Formation energy, elastic constant C33 and transverse speed of sound for a set of crystals that contain nitrogen

Below are 9 crystals that contain nitrogen with their formation energy, elastic constant C33 and transverse speed of sound, as calculated using SIESTA with PW91.

| crystal | formation energy (eV/atom) | C33 (GPa) | transverse speed of sound (km/s) |
|---|---|---|---|
| MgHg2N2 (P-3m1) | 0.302 | 165 | 1.902 |
| MgZn2N2 (P-3m1) | -0.413 | 175 | 3.280 |
| Al3As2N (I-4m2) | -0.587 | 111 | 3.606 |
| TiWCN (R3m) | -0.842 | 507 | 4.001 |
| ScInN2 (R-3m) | -1.013 | 337 | 4.059 |
| ScV2BrN2 (P-6m2) | -1.190 | 374 | 3.321 |
| Y2InN3 (P-3m1) | -1.308 | 289 | 3.628 |
| Sc2InN3 (P-3m1) | -1.397 | 362 | 4.481 |
| Sc2InN3 (I4/mmm) | -1.429 | 318 | 4.687 |

Of all entries, Sc2InN3 (I4/mmm) has the highest transverse speed of sound at 4.687 km/s, while MgHg2N2 has the lowest at 1.902 km/s. By and large, formation energy decreases as transverse speed of sound increases across these crystals. One exception: TiWCN has the higher transverse speed of sound (4.001 km/s against 3.321 km/s for ScV2BrN2), yet its formation energy (-0.842 eV/atom) is higher than that of ScV2BrN2 (-1.190 eV/atom). Similar transverse speed of sound does not guarantee similar formation energy: Al3As2N (3.606 km/s, -0.587 eV/atom) and Y2InN3 (3.628 km/s, -1.308 eV/atom) are a case in point. The 4 crystals that contain indium have a mean transverse speed of sound of 4.214 km/s. The others average 3.222 km/s.